## Table of volume per atom and density for crystals that contain copper

This table covers 11 crystals that contain copper. Its columns give the volume per atom and density. The numbers come from PBE calculations run in VASP 6.6.1. The mean atomic mass was not computed by the program. It is simply worked out from the formula.

```
crystal,mean atomic mass (u),volume per atom (Å³),density (g/cm³)
CuCl2 (P2_1/c),44.8,21.13,3.522
NaCoCuS2 (P3m1),41.9,17.18,4.051
Al3GaCu2 (Pmmm),46.3,16.51,4.657
MgCuPI (P4/mmm),61.4,21.03,4.851
Li4InCuSn2 (R-3m),55.4,17.82,5.167
ZnCuO2 (P3m1),40.2,12.10,5.521
Zr3HfCu2 (P2/m),96.5,19.32,8.296
Ni2Cu5 (R-3m),62.2,11.60,8.898
CuAuO (Cmme),92.2,15.67,9.768
CuPd (P4/mmm),85.0,13.68,10.317
Ni3Cu5Pt2 (C2/m),88.4,12.42,11.817
```

Which crystal has the highest density? The answer is Ni3Cu5Pt2, with 11.817 g/cm³. The lowest density is found for CuCl2, with 3.522 g/cm³. The density and the mean atomic mass tend to move together. Where the density is higher, the mean atomic mass is usually higher too. A few crystals may not follow this. Here is one exception. The density of ZnCuO2 is 5.521 g/cm³, and that of Al3GaCu2 is 4.657 g/cm³. So ZnCuO2 has the higher density. But the mean atomic mass of ZnCuO2 is lower: 40.2 u, compared with 46.3 u for Al3GaCu2. Compare Al3GaCu2 with ZnCuO2. The crystal Al3GaCu2 has heavier atoms. Yet Al3GaCu2 is less dense. This is because its atoms take up more room, at 16.51 Å³ compared with 12.10 Å³. Since density is mean atomic mass divided by volume per atom, this fully explains the result.

Keep in mind that PBE slightly overestimates volumes. The densities are therefore slightly underestimated.